Calculated work function and surface energy for films with (11-20) faces

Here we look at 7 films with (11-20) faces. Their work function and surface energy were calculated with PBEsol in the unnamed plane-wave code and are given in the table.

| crystal | crystal structure | film | work function (eV) | surface energy (J/m²) |
|---|---|---|---|---|
| Sc4GaPt3(11-20) | R-3m | 9.3 Å | 3.65 | 1.30 |
| Hg(11-20) | hcp | 16.2 Å | 4.64 | 0.28 |
| VGaC2(11-20) | P3m1 | 8.4 Å | 4.21 | 1.52 |
| ThPd2H2(11-20) | P6/mmm | 6.9 Å | 3.75 | 1.34 |
| WSiC2(11-20) | R3m | 9.3 Å | 4.72 | 2.19 |
| ZrMoN2(11-20) | P-6m2 | 6.0 Å | 3.69 | 1.95 |
| TiSe(11-20) | NiAs type | 5.0 Å | 3.87 | 1.17 |

Of the crystals in the table, WSiC2(11-20) has the largest work function, at 4.72 eV, and Sc4GaPt3(11-20) has the smallest work function, at 3.65 eV. Knowing the surface energy of a crystal here tells us little about its work function.